This table covers 9 crystals of four elements. The columns give electronic permittivity and maximum zone-centre phonon frequency without LO shift, calculated with PBEsol using VASP.

```
crystal	electronic relative permittivity	max. phonon at Γ, no LO shift (cm⁻¹)
Na2MgC2O6 (R-3)	2.52	1437.67
NaZn2TlF6 (Pmm2)	2.84	469.96
ScZn2Al3O8 (R-3m)	3.79	709.51
Sr2AlSbO6 (Fm-3m)	3.98	814.12
AlGaIn2O6 (P-6m2)	4.23	717.17
ScTaSi2O8 (I-4m2)	4.39	1030.67
K2NbSbO6 (Fm-3m)	4.85	852.69
ZrSi4GeN8 (F-43m)	6.65	1020.32
YAlInN3 (C2/m)	8.31	627.23
```

No clear pattern links the maximum zone-centre phonon frequency without LO shift to the electronic permittivity in this set. Na2MgC2O6 has the highest maximum zone-centre phonon frequency without LO shift in the table, at 1437.67 cm⁻¹. NaZn2TlF6 has the lowest, at 469.96 cm⁻¹.